# Computed Fermi velocity and maximum atomic spin moment for crystals of two elements

The Fermi velocity and maximum atomic spin moment reported here for 10 crystals of two elements are calculated values. They were obtained with VASP 6.6.1, using rSCAN. Prior to these calculations, all structures had been relaxed with PBEsol. The column for the mean atomic mass contains no calculated results, since this quantity is determined by the formula.

```
crystal           mean Fermi velocity (×10⁵ m/s)  max. spin moment of an atom (μB)  mean atomic mass (u)
GdGa (R-3m)                                  5.9                               6.9                 113.5
CrSb (NiAs type)                             5.5                               3.1                  86.9
MnSe (NiAs type)                             4.7                               4.1                  67.0
CoRh (WC type)                               4.6                               2.1                  80.9
MnNi (CsCl type)                             4.6                               3.8                  56.8
CoCu3 (Cmmm)                                 4.5                               1.9                  62.4
TiCo (CsCl type)                             4.3                               1.2                  53.4
Co3Ru (R-3m)                                 3.7                               1.9                  69.5
Mn3Sn (I4/mmm)                               3.4                               3.7                  70.9
Co3Cu (P-6m2)                                3.0                               1.8                  60.1
```

With 5.9 ×10⁵ m/s, GdGa has the highest Fermi velocity of all crystals in the table, whereas the Fermi velocity of Co3Cu is lowest, at 3.0 ×10⁵ m/s. The maximum atomic spin moments and Fermi velocities in the table are broadly correlated: crystals with a larger maximum atomic spin moment mostly show a higher Fermi velocity.

Counter to this tendency, the Fermi velocity of Mn3Sn (3.4 ×10⁵ m/s) is lower than that of CoCu3 (4.5 ×10⁵ m/s), even though the maximum atomic spin moment of Mn3Sn is larger (3.7 μB vs 1.9 μB). An additional case in which the trend is not obeyed is given by MnNi and CrSb. Of the two, the larger maximum atomic spin moment is found for MnNi, at 3.8 μB versus 3.1 μB, while the Fermi velocity of MnNi is lower, at 4.6 ×10⁵ m/s versus 5.5 ×10⁵ m/s. A mean Fermi velocity of 4.0 ×10⁵ m/s is obtained for the 5 crystals that contain cobalt, compared with 4.8 ×10⁵ m/s for the rest.